The table lists 7 films that contain arsenic with their electron affinity and band gap, calculated with PBE+D3(BJ) in PySCF 2.15.1. Geometries: relaxed earlier with PBE.

```
crystal           crystal structure    film  electron affinity (eV)  band gap (eV)
Al3SbAs2(010)                  Imm2  18.8 Å                    4.30            0.6
Al5As4P(11-20)                  R3m   8.0 Å                    4.29            1.2
In2SbAs(100)                 Pmn2_1   6.8 Å                    4.26            0.4
Al6As5P(010)                     Cm  12.1 Å                    4.16            1.1
Al5SbAs3P(010)                 Imm2   8.2 Å                    4.11            0.8
Al2GaAsP2(11-20)               P3m1   3.9 Å                    3.85            2.1
AlAs(10-10)                wurtzite   3.5 Å                    2.99            2.5
```

A larger electron affinity tends to go with a smaller band gap, though not in every case. Al5As4P(11-20) and Al5SbAs3P(010) run against this. Al5As4P(11-20) has the larger electron affinity (4.29 eV against 4.11 eV), but its band gap, 1.2 eV, is larger than the 0.8 eV of Al5SbAs3P(010). Mean electron affinity: 4.22 eV for the 3 crystals that contain antimony, 3.82 eV for all others.